Using PBEsol in VASP 6.6.1, we calculated the work function and surface energy of 11 films with (100) faces, and the results are listed below.

| crystal | crystal structure | film | work function (eV) | surface energy (J/m²) |
|---|---|---|---|---|
| TaWMo(100) | I4mm | 9.5 Å | 4.28 | 3.95 |
| FeCo(100) | Cmmm | 4.2 Å | 4.05 | 2.95 |
| Sc3In2N5(100) | C2/m | 18.4 Å | 5.11 | 2.46 |
| Hf2SiC(100) | Pmn2_1 | 9.6 Å | 4.09 | 2.25 |
| NiRuGe2(100) | Pmn2_1 | 4.7 Å | 4.71 | 1.86 |
| Al2Ni(100) | C2/m | 6.3 Å | 4.51 | 1.60 |
| ScZnPd(100) | Cmcm | 8.5 Å | 4.07 | 1.60 |
| ScVAlAs(100) | Pmn2_1 | 7.5 Å | 3.81 | 1.43 |
| YAlSi(100) | Cmcm | 4.0 Å | 3.58 | 1.42 |
| PdPtSi(100) | C2/m | 13.1 Å | 4.83 | 1.35 |
| PtF4(100) | Fdd2 | 11.6 Å | 8.05 | 0.97 |

Of all entries, PtF4(100) has the largest work function at 8.05 eV, and YAlSi(100) has the smallest work function at 3.58 eV. Knowing the surface energy of a crystal in this set tells you little about its work function.